## Distance to the site's neighbours and maximum gap near the Fermi level in chlorine-doped crystals

The table holds the distance to the site's neighbours and maximum gap near the Fermi level of 7 chlorine-doped crystals. All values are my own calculations with HSE06, run in VASP 6.6.1.

| crystal | crystal structure | defect | mean distance to neighbours (Å) | max. gap near the Fermi level (eV) |
|---|---|---|---|---|
| Cd4Te3S | Pmm2 | Cl-doped, cell of 32 atoms | 2.8869 | 1.22 |
| Sn4Se7S | – | Cl-doped, sheet, cell of 36 atoms | 2.8165 | 1.50 |
| MgHgTe2 | I-42d | Cl-doped, cell of 40 atoms | 3.1171 | 1.54 |
| AlAs | zinc blende | Cl-doped, cell of 54 atoms | 2.6472 | 1.88 |
| MgTe | R3m | Cl-doped, cell of 24 atoms | 2.6949 | 2.40 |
| MgSe | zinc blende | Cl-doped, cell of 54 atoms | 2.6966 | 3.44 |
| AlF3 | R-3c | Cl-doped, cell of 32 atoms | 2.1819 | 7.99 |

Of all entries, Cl-doped MgHgTe2 comes out with the largest distance to the site's neighbours (3.1171 Å), while Cl-doped AlF3 has the smallest (2.1819 Å). Where the distance to the site's neighbours is larger, the maximum gap near the Fermi level tends to be smaller, with some exceptions. Compare Cl-doped MgSe with Cl-doped AlAs: the first has the larger distance to the site's neighbours (2.6966 Å against 2.6472 Å) and still the larger maximum gap near the Fermi level (3.44 eV against 1.88 eV). Mean distance to the site's neighbours: 2.8996 Å over the 3 crystals that contain tellurium, 2.5856 Å over the rest.